**Table: Debye temperature and maximum zone-centre phonon frequency without LO shift of crystals of space group P-4m2**

You'll find 18 crystals of space group P-4m2 listed below together with their Debye temperature and maximum zone-centre phonon frequency without LO shift, each calculated with LDA using SIESTA 5.4.2. Whether all of these crystals can be made is not something calculations like these can settle. Some of them exist only on paper.

| crystal | elastic Debye temperature (K) | max. phonon at Γ, no LO shift (cm⁻¹) |
|---|---|---|
| GeSnPb2 | 156.44 | 181.04 |
| In2BiAs | 176.23 | 198.51 |
| CdCoO2 | 193.87 | 501.04 |
| In3AuP2Te2 | 194.79 | 307.59 |
| LiIn3P2Te2 | 199.96 | 377.98 |
| Ge3Pb | 232.36 | 248.28 |
| GaAlSb2 | 274.76 | 333.96 |
| LiAgPbN2 | 287.75 | 467.89 |
| Ga2SbAs | 289.05 | 244.31 |
| CdCuO2 | 323.86 | 603.18 |
| GaInP2 | 357.31 | 346.72 |
| LiAgSnN2 | 372.31 | 576.64 |
| SnPbC2 | 375.19 | 594.15 |
| LiAgGeN2 | 444.39 | 713.35 |
| Ge3C | 445.18 | 563.86 |
| GaInN2 | 458.41 | 622.32 |
| InBP2 | 462.03 | 651.02 |
| B2PN | 1324.32 | 938.26 |

There is a general tendency for the Debye temperature to be higher where the maximum zone-centre phonon frequency without LO shift is higher. CdCoO2 has a higher maximum zone-centre phonon frequency without LO shift than Ga2SbAs (501.04 cm⁻¹ against 244.31 cm⁻¹), but its Debye temperature, 193.87 K, is lower than that of Ga2SbAs, 289.05 K. Averaged over the 5 crystals that contain nitrogen, the maximum zone-centre phonon frequency without LO shift is 663.69 cm⁻¹. For the others it is 396.28 cm⁻¹.